### Films with (0001) faces and their work function and density of states near the Fermi level

We calculated the work function and density of states near the Fermi level of 13 films with (0001) faces with r2SCAN, using VASP, and the results are collected in the table. The geometry of each crystal comes from an earlier relaxation with PBE.

| crystal | crystal structure | film | work function (eV) | DOS within 0.2 eV of the Fermi level (states/eV per atom) |
|---|---|---|---|---|
| Lu(0001) | hcp | 21.9 Å | 3.47 | 1.97 |
| LuHf(0001) | – | 11 Å, Hf at the surface | 4.05 | 2.19 |
| WMo3(0001) | R-3m | 3.7 Å | 4.08 | 1.36 |
| VSi2(0001) | P6_422 | 8.5 Å | 4.09 | 0.37 |
| LiZn3(0001) | P6_3/mmc | 6.6 Å | 4.26 | 0.36 |
| NbGe2(0001) | P6_222 | 9.1 Å | 4.29 | 0.83 |
| Zr(0001) | hcp | 12.9 Å | 4.32 | 1.15 |
| Nb3Te4(0001) | P6_3/m | 3.7 Å | 4.33 | 0.65 |
| Ag(0001) | hcp | 12.0 Å | 4.39 | 0.28 |
| Ti(0001) | – | 14 Å, Ti at the surface | 4.54 | 1.36 |
| Ru3Re(0001) | P6_3/mmc | 4.3 Å | 4.95 | 1.17 |
| Pd2Rh(0001) | CdI2 type | 13.5 Å | 5.06 | 2.00 |
| Ir(0001) | hcp | 6.7 Å | 5.75 | 1.57 |

The work function and the density of states near the Fermi level do not appear to be connected in any evident way here. The highest density of states near the Fermi level in the table belongs to LuHf(0001), at 2.19 states/eV per atom, and the lowest to Ag(0001), at 0.28 states/eV per atom.